Calculated formation energy and volume per atom of crystals of space group R-3m

For 10 crystals of space group R-3m, formation energy and volume per atom were calculated with PBE+D3(BJ), using VASP.

| crystal | formation energy (eV/atom) | volume per atom (Å³) |
|---|---|---|
| P5I2 | 0.151 | 20.980 |
| Al4Te3 | -0.093 | 23.551 |
| As8S9 | -0.166 | 19.961 |
| Bi2TeO2 | -0.688 | 21.536 |
| Bi2SeO2 | -0.815 | 20.205 |
| Ca2N | -0.845 | 22.998 |
| LiSbBr4 | -0.849 | 26.393 |
| Bi2SO2 | -0.880 | 19.389 |
| TaS2 | -1.148 | 18.764 |
| MgCl2 | -1.999 | 22.047 |

P5I2 has the highest formation energy in the table, 0.151 eV/atom, and MgCl2 the lowest, -1.999 eV/atom. No clear trend links the volume per atom to the formation energy in these crystals. Bi2SO2 -0.880 eV/atom, Bi2SeO2 -0.815 eV/atom, Bi2TeO2 -0.688 eV/atom: only one element changes, down the group, and the formation energy grows with each step.